Here we compare 12 crystals that contain tellurium. We calculate their formation energy and mean nearest-neighbour distance with MACE-MPA-0+D3(BJ), using MACE 0.3.16.

| crystal | structure | formation energy (eV/atom) | mean nearest-neighbour distance (Å) |
|---|---|---|---|
| Cd3Te3O10 | P2_1 | -1.2727 | 1.958 |
| BiSbTeSe2 | R3m | -0.2906 | 2.910 |
| Bi3SbTe6 | Pm | -0.2253 | 3.069 |
| Ag2TeO3 | Pma2 | -0.6473 | 2.104 |
| Al4TeSe2S | P3m1 | -0.5899 | 2.464 |
| Bi4Te3Se3 | R3m | -0.3630 | 3.018 |
| In4TeSe2S | Pm | -0.4520 | 2.640 |
| Zn4Te3Se | Pm | -0.4450 | 2.554 |
| Bi4Te3Se2S | Pm | -0.3234 | 2.928 |
| Bi2Sb2Te3S3 | C2/m | -0.2807 | 2.831 |
| GaInTe2 | R3m | -0.3058 | 2.673 |
| WTeSe | P-6m2 | -0.3123 | 2.636 |

- We find the largest mean nearest-neighbour distance for Bi3SbTe6, at 3.069 Å, and the smallest mean nearest-neighbour distance for Cd3Te3O10, at 1.958 Å.
- Crystals with a higher formation energy mostly have a larger mean nearest-neighbour distance as well.
- Compare Bi2Sb2Te3S3 and Bi4Te3Se3. The formation energy of Bi2Sb2Te3S3 is higher, -0.2807 eV/atom against -0.3630 eV/atom, but its mean nearest-neighbour distance is smaller: 2.831 Å against 3.018 Å.
- The trend fails for GaInTe2 and Bi4Te3Se2S too. Here GaInTe2 carries the higher formation energy (-0.3058 eV/atom against -0.3234 eV/atom), while the mean nearest-neighbour distance of GaInTe2, 2.673 Å, is smaller than the 2.928 Å of Bi4Te3Se2S.